Runs with r2SCAN in the unnamed plane-wave code give the volume per atom and formation energy of 13 crystals of space group R3m shown below.

| crystal | volume per atom (Å³) | formation energy (eV/atom) |
|---|---|---|
| AlIn4Sb3N2 | 25.419 | 0.159 |
| InAgSn | 23.440 | 0.132 |
| InBSbAs | 21.845 | 0.106 |
| Co3Ni3Ir | 11.437 | 0.057 |
| B5As2P2N | 11.376 | −0.130 |
| Ga4SbAs4N | 21.553 | −0.203 |
| Si4GeC5 | 10.641 | −0.210 |
| In7Sb2As4P | 29.962 | −0.314 |
| MgSnN2 | 14.062 | −0.358 |
| In4CdAs4O | 26.161 | −0.475 |
| Mg4SiSn3N8 | 13.190 | −0.498 |
| RbBrO3 | 17.978 | −0.717 |
| Mg4CdSe2S3 | 24.609 | −1.419 |

Of all entries, Mg4CdSe2S3 shows the lowest formation energy, −1.419 eV/atom, and AlIn4Sb3N2 the highest formation energy, 0.159 eV/atom. Sorted by formation energy, the crystals show no clear pattern in volume per atom. Splitting the table gives a mean formation energy of −0.758 eV/atom for the 3 crystals that contain magnesium and −0.160 eV/atom for the rest.